Computed transverse speed of sound, longitudinal speed of sound, formation energy and Young's modulus across crystals that contain indium

For this exercise we computed the transverse speed of sound, longitudinal speed of sound, formation energy and Young's modulus of 9 crystals that contain indium with PBE, using VASP 6.6.1, and collected the results in the following table.

```
crystal     structure  transverse speed of sound (km/s)  longitudinal speed of sound (km/s)  formation energy (eV/atom)  Young's modulus (GPa)
InCdAg2          Pmm2                             1.496                                3.18                      -0.035                   55.3
Al2GaInSb4         Cm                             2.340                                4.09                      -0.145                   65.5
In3SbAsP           Cm                             2.180                                3.92                      -0.159                   62.8
InS              Pnnm                             1.779                                2.83                      -0.504                   34.6
La3InN          Pm-3m                             2.518                                4.28                      -0.889                  104.7
InCuO2           R-3m                             2.423                                5.24                      -1.142                   98.0
Mg2In2O5     P6_3/mmc                             2.979                                6.12                      -1.994                  117.8
ScIn3O6            R3                             3.191                                6.23                      -2.035                  167.4
ScZnInO4          R3m                             3.145                                6.34                      -2.181                  138.6
```

Crystals with a higher formation energy tend to have a lower transverse speed of sound. You can see an exception in Al2GaInSb4 and InS: Al2GaInSb4 has the higher formation energy of the two, -0.145 eV/atom compared with -0.504 eV/atom, and still its transverse speed of sound (2.340 km/s) is higher than that of InS (1.779 km/s). The formation energy is highest for InCdAg2, at -0.035 eV/atom, and lowest for ScZnInO4, at -2.181 eV/atom.